**Table of Fermi velocity and density of states near the Fermi level for crystals of three elements**

The Fermi velocity and density of states near the Fermi level shown here for 7 crystals of three elements are calculated values. VASP 6.6.1 was used, with r2SCAN as the method. The crystal structures had been relaxed with PBE before these calculations.

```
crystal     structure  mean Fermi velocity (×10⁵ m/s)  DOS within 0.2 eV of the Fermi level (states/eV per atom)
TiTaMo2        P4/mmm                             4.5                                                      1.249
MnAuIr2          Pmm2                             3.1                                                      0.834
CoNiAs2         P-3m1                             4.5                                                      0.638
TiMnP2          P-3m1                             4.2                                                      0.519
ZrTiSi2          Pmmm                             4.8                                                      0.465
MnNiAs   half-Heusler                             6.6                                                      0.299
Cd2AsCl          R-3m                             5.2                                                      0.179
```

When the crystals are compared by Fermi velocity, those with the higher values are mostly found to have a lower density of states near the Fermi level. An exception is found for TiTaMo2 and TiMnP2: the Fermi velocity of TiTaMo2 is higher (4.5 ×10⁵ m/s against 4.2 ×10⁵ m/s), yet its density of states near the Fermi level is higher (1.249 states/eV per atom against 0.519 states/eV per atom). Of all crystals in the table, Cd2AsCl has the lowest density of states near the Fermi level (0.179 states/eV per atom) and TiTaMo2 the highest (1.249 states/eV per atom). Among the listed crystals, 3 contain arsenic. Their mean density of states near the Fermi level is 0.372 states/eV per atom, against 0.767 states/eV per atom for the others.